**Table of surface energy and electron affinity for films that contain antimony**

The table below holds surface energy and electron affinity for 14 films that contain antimony. All values were calculated with r2SCAN using VASP 6.6.1.

```
crystal,crystal structure,film,surface energy (J/m²),electron affinity (eV)
PbSbS2Br(100),C2/m,6.8 Å,0.273,4.80
CuSbS2(100),Pnma,9.0 Å,0.460,4.74
AlGa2InSb4(11-20),R3m,6.6 Å,0.554,4.61
NaSbO3(100),Pnma,5.5 Å,1.252,4.54
AlGaIn3Sb5(11-20),R3m,6.8 Å,0.503,4.49
Al2SbP(11-20),R3m,16.6 Å,0.616,4.20
In3SbAs2(100),I-4m2,8.8 Å,0.498,3.98
Na3SbS4(001),I-43m,14.2 Å,0.275,3.94
ZrCoSb(110),half-Heusler,10.8 Å,1.856,3.89
GaInSbP(11-20),P3m1,4.2 Å,0.266,3.82
Ga4BSb2As3(11-20),R3m,4.0 Å,0.508,3.76
KAgSb2S4(100),C2,10.2 Å,0.175,3.46
CaCuSb(11-20),P6_3/mmc,8.8 Å,0.922,3.03
KSbO3(10-11),R-3,13.6 Å,0.755,1.87
```

Range of electron affinity: from 1.87 eV for KSbO3(10-11) to 4.80 eV for PbSbS2Br(100). No clear relation between surface energy and electron affinity in this table.